The following 15 crystals that contain selenium are listed with their minimum optical phonon frequency, effective hole mass and formation energy, as calculated with PBE in the program VASP.

| crystal | structure | min. optical phonon at Γ (cm⁻¹) | hole mass (mₑ) | formation energy (eV/atom) |
|---|---|---|---|---|
| BaMgSe2 | R-3m | 89.3 | 0.34 | −1.54 |
| MgPbTeSe | P3m1 | 30.1 | 0.51 | −0.65 |
| LaLuSe3 | P2_1/m | 38.6 | 0.65 | −1.88 |
| LiBiSe2 | P4mm | 48.0 | 0.20 | −0.66 |
| MgPbSeS | Pmm2 | 67.4 | 0.34 | −0.81 |
| CaMgTeSe | R3m | 88.2 | 0.38 | −1.39 |
| TeSe5 | C2 | 48.7 | 0.36 | 0.00 |
| HgSe | P3_221 | 25.0 | 2.43 | −0.17 |
| Zn5SeS4 | R3m | 49.0 | 0.39 | −0.78 |
| Zn4TeSe2S | I-4 | 66.2 | 0.23 | −0.65 |
| Sr3Se2S | P-6m2 | 34.6 | 0.89 | −2.03 |
| SrZrAg2Se4 | Cmm2 | 39.8 | 0.54 | −1.01 |
| CaZnSe2 | P3m1 | 42.3 | 0.67 | −1.14 |
| MgMnSe2 | P-3m1 | 93.5 | 0.38 | −0.80 |
| Mg5ZnSe6 | Cmmm | −36.9 | 0.50 | −1.09 |

Crystals with a larger effective hole mass tend to have a lower minimum optical phonon frequency. One counterexample is MgMnSe2, whose effective hole mass of 0.38 mₑ is larger than that of LiBiSe2 (0.20 mₑ), although its minimum optical phonon frequency, 93.5 cm⁻¹, is higher than the 48.0 cm⁻¹ of LiBiSe2. Of the crystals in the table, HgSe has the largest effective hole mass at 2.43 mₑ, and LiBiSe2 has the smallest, at 0.20 mₑ.

When a phonon frequency in the table is negative, it is in fact imaginary, and the structure cannot be stable in the form shown.